I computed the elastic constant C44, Poisson's ratio, density and elastic constant C12 of 10 crystals of three elements at the PBEsol level with VASP, and the table below summarizes the values.

| crystal | structure | C44 (GPa) | Poisson's ratio | density (g/cm³) | C12 (GPa) |
|---|---|---|---|---|---|
| Ca2PBr | R-3m | 21.0 | 0.243 | 3.02 | 23.09 |
| LaMg2Al3 | P6/mmm | 40.2 | 0.224 | 3.46 | 34.40 |
| Ga2InN3 | P-3m1 | 114.5 | 0.259 | 7.84 | 140.41 |
| Sc3InO | Pm-3m | 72.4 | 0.233 | 5.19 | 63.62 |
| Al3Ni2Rh | P-3m1 | 46.9 | 0.362 | 6.77 | 134.79 |
| BaPdO2 | P4/mmm | 49.0 | 0.277 | 7.29 | 101.98 |
| Li2NiH4 | I4/mmm | 6.9 | 0.296 | 2.28 | 4.37 |
| ZnNi3C | Pm-3m | 40.8 | 0.361 | 8.16 | 129.67 |
| AlCo2Ru | Heusler | 141.2 | 0.326 | 8.50 | 189.94 |
| AlIn5P6 | P-4m2 | 45.2 | 0.290 | 4.45 | 32.11 |

Of the crystals in the table, AlCo2Ru has the highest density (8.50 g/cm³) and Li2NiH4 the lowest (2.28 g/cm³). The elastic constant C12 and the density mostly rise together in this table: a higher elastic constant C12 usually goes with a higher density. For LaMg2Al3 and AlIn5P6, the trend is reversed: LaMg2Al3 has the higher elastic constant C12 of the two (34.40 GPa and 32.11 GPa), but the density of LaMg2Al3 (3.46 g/cm³) is lower than that of AlIn5P6 (4.45 g/cm³).